### Calculated electron affinity, minimum direct gap and surface energy of films that contain yttrium

Listed are 14 films that contain yttrium and their electron affinity, minimum direct gap and surface energy. The calculations used PBEsol and were carried out in VASP 6.6.1.

```
crystal          crystal structure    film  electron affinity (eV)  minimum direct gap (eV)  surface energy (J/m²)
LiYO2(010)                  P2_1/c   9.1 Å                     1.6                    3.010                   1.40
LaYO3(11-20)                 P-3m1   7.6 Å                     1.4                    2.856                   1.18
Y2HfO5(001)                   Cmcm   5.4 Å                     1.5                    2.824                   1.44
Y2O3(0001)                    R-3c  10.0 Å                     1.1                    2.618                   1.53
La2YCu3O6(110)                C2/m  10.8 Å                     1.6                    2.285                   0.73
YGaO3(001)                    C2/m   6.0 Å                     4.3                    2.154                   1.42
YAlN2(11-20)                  P3m1   3.4 Å                     2.1                    1.740                   0.99
YSc2AlN4(010)                   Cm   6.3 Å                     2.1                    1.702                   2.34
YAgTe2(100)                P-42_1m   6.9 Å                     4.1                    1.328                   0.41
YSc2InN4(100)                I-4m2  11.5 Å                     2.8                    0.987                   1.06
YNbSN2(11-20)                P-6m2   7.3 Å                     4.8                    0.728                   0.90
YSc2N3(010)                   Immm   4.6 Å                     2.7                    0.402                   1.15
Y2ScAlN4(11-20)                R3m   4.9 Å                     3.0                    0.344                   2.51
YPtSb(110)            half-Heusler   4.6 Å                     3.3                    0.175                   1.24
```

Where the minimum direct gap is larger, the electron affinity is mostly smaller. Not every crystal fits. YGaO3(001) has the larger minimum direct gap (2.154 eV, against 0.402 eV for YSc2N3(010)) but the larger electron affinity (4.3 eV, against 2.7 eV).